Calculated with PBE+D3(BJ) in the unnamed code, the mean nearest-neighbour distance and energy above the bulk of 19 sheets that contain bromine are summarized in the following table.

| crystal | form | mean nearest-neighbour distance (Å) | energy above the bulk (J/m²) |
|---|---|---|---|
| MoPBr | single layer | 2.509 | 0.967 |
| TaAsBr | 2 layers | 2.606 | 0.653 |
| In2Bi2As3Br3 | single layer | 2.730 | 0.424 |
| VBiP2Br2 | 2 layers | 2.487 | 0.422 |
| Sb4As3Br3 | single layer | 2.812 | 0.374 |
| Ca2CuBr2O2 | single layer | 2.391 | 0.343 |
| AuBr | 5 layers | 2.487 | 0.310 |
| Ti2BrN2Cl | 3 layers | 2.173 | 0.302 |
| Nb2SeS3Br4 | 3 layers | 2.429 | 0.296 |
| VBrO | single layer | 2.134 | 0.286 |
| NaLiNb2Br12 | 2 layers | 2.552 | 0.274 |
| TiBr3 | 2 layers | 2.571 | 0.268 |
| IrBr3 | 2 layers | 2.498 | 0.267 |
| HfBrN | 3 layers | 2.333 | 0.259 |
| Ti2Br3Cl3 | 2 layers | 2.476 | 0.255 |
| Sc2Br3F3 | 5 layers | 2.283 | 0.254 |
| CrBr2 | single layer | 2.529 | 0.246 |
| Bi2I5Br | 2 layers | 3.022 | 0.199 |
| AlBr3 | single layer | 2.512 | 0.198 |

Among the crystals listed, the largest mean nearest-neighbour distance is found for Bi2I5Br, at 3.022 Å, while VBrO has the smallest, at 2.134 Å. The energy above the bulk and the mean nearest-neighbour distance do not appear to be related in any systematic way here.